Table of minimum direct gaps for crystals that contain tellurium

Calculations with RPBE+D3 in GPAW 26.7.0 provided the minimum direct gaps of the 9 crystals that contain tellurium in the table. Structural relaxation was carried out beforehand with PBE+D3(BJ). Mean atomic masses were computed from the formula of each crystal and are not results of the calculations.

<table>
<tr><th>crystal</th><th>structure</th><th>minimum direct gap (eV)</th><th>mean atomic mass (u)</th></tr>
<tr><td>Bi2Te3</td><td>R-3m</td><td>0.36</td><td>160.15</td></tr>
<tr><td>BiSbTe3</td><td>R3m</td><td>0.17</td><td>142.71</td></tr>
<tr><td>Bi2Sb2Te3Se3</td><td>Cm</td><td>0.18</td><td>128.12</td></tr>
<tr><td>CdTe</td><td>zinc blende</td><td>0.89</td><td>120.00</td></tr>
<tr><td>CdTe</td><td>wurtzite</td><td>0.91</td><td>120.00</td></tr>
<tr><td>CdTe</td><td>P3m1</td><td>1.36</td><td>120.00</td></tr>
<tr><td>CuSbTe2</td><td>Pnma</td><td>0.63</td><td>110.13</td></tr>
<tr><td>GaInTe2</td><td>P-6m2</td><td>0.32</td><td>109.94</td></tr>
<tr><td>Ga2In2TeSe3</td><td>P3m1</td><td>0.35</td><td>91.70</td></tr>
</table>

Within this table, the mean atomic mass cannot be inferred from the minimum direct gap. The two show no clear trend. CdTe (P3m1) has the largest minimum direct gap of all entries, 1.36 eV, while BiSbTe3 has the smallest minimum direct gap, 0.17 eV. The 3 crystals that contain cadmium have a mean minimum direct gap of 1.05 eV, compared with 0.34 eV for the others.